**Crystals that contain tantalum, birefringence, refractive index and mean nearest-neighbour distance**

Calculated birefringence, refractive index and mean nearest-neighbour distance for 6 crystals that contain tantalum (PBEsol, VASP).

```
crystal     structure  birefringence, extraordinary less ordinary index  long-wavelength refractive index  mean nearest-neighbour distance (Å)
BaTaAlPbO6      F-43m                                             0.000                              2.38                                2.123
SrTaSbO6        F-43m                                             0.000                              2.11                                2.058
YTaSiGeO8         I-4                                            -0.089                              2.18                                1.790
LuTaO4          I-4m2                                            -0.105                              2.11                                2.002
Sr2ScTaO6         R-3                                            -0.022                              2.18                                2.106
BaCaScTaO6      F-43m                                             0.000                              2.22                                2.166
```

The birefringence broadly follows the mean nearest-neighbour distance: a larger mean nearest-neighbour distance usually comes with a higher birefringence. LuTaO4 goes against this: its mean nearest-neighbour distance is larger than that of YTaSiGeO8 (2.002 Å against 1.790 Å), yet its birefringence of -0.105 is lower than the -0.089 of YTaSiGeO8.